### Crystals with the fcc structure: calculated lattice parameter a and density

The following values of lattice parameter a and density were obtained from PBEsol+D3(BJ)+ATM calculations in GPAW for 11 crystals with the fcc structure.

| crystal | a (Å) | density (g/cm³) |
|---|---|---|
| Pb | 4.85 | 12.1 |
| In | 4.59 | 7.9 |
| Hf | 4.38 | 14.1 |
| Ag | 4.01 | 11.1 |
| Al | 3.97 | 2.9 |
| Pt | 3.89 | 22.0 |
| Ir | 3.81 | 23.2 |
| Zn | 3.78 | 8.0 |
| Rh | 3.77 | 12.8 |
| Cu | 3.54 | 9.5 |
| Ni | 3.45 | 9.5 |

Of all crystals listed, Pb has the largest lattice parameter a (4.85 Å), while Ni has the smallest (3.45 Å). There is no clear tendency linking the lattice parameter a to the density here.